In what follows, 8 crystals of space group Cmmm that contain copper are compared by their volume per atom, lattice parameter b and density, all calculated with LDA in GPAW.

| crystal | volume per atom (Å³) | b (Å) | density (g/cm³) |
|---|---|---|---|
| CuBiH4 | 10.65 | 6.90 | 7.19 |
| NiCu3 | 10.68 | 6.93 | 9.69 |
| CrCu5 | 11.39 | 10.60 | 8.99 |
| Cu3Rh | 11.72 | 7.08 | 10.40 |
| Cu3Ag | 12.36 | 7.23 | 10.03 |
| CuPt3 | 13.88 | 7.63 | 19.40 |
| BaCu3O4 | 14.28 | 10.87 | 5.70 |
| Al7Cu | 15.09 | 7.93 | 3.47 |

Broadly, the volume per atom and the lattice parameter b move in the same direction: the larger the one, the larger the other, with some exceptions. Against this tendency, Cu3Ag has a larger volume per atom than CrCu5 (12.36 Å³ against 11.39 Å³) but a smaller lattice parameter b (7.23 Å against 10.60 Å). Of the crystals listed, BaCu3O4 has the largest lattice parameter b, 10.87 Å, and CuBiH4 the smallest, 6.90 Å. Volumes from LDA are usually slightly smaller than measured ones, which makes the densities slightly too high.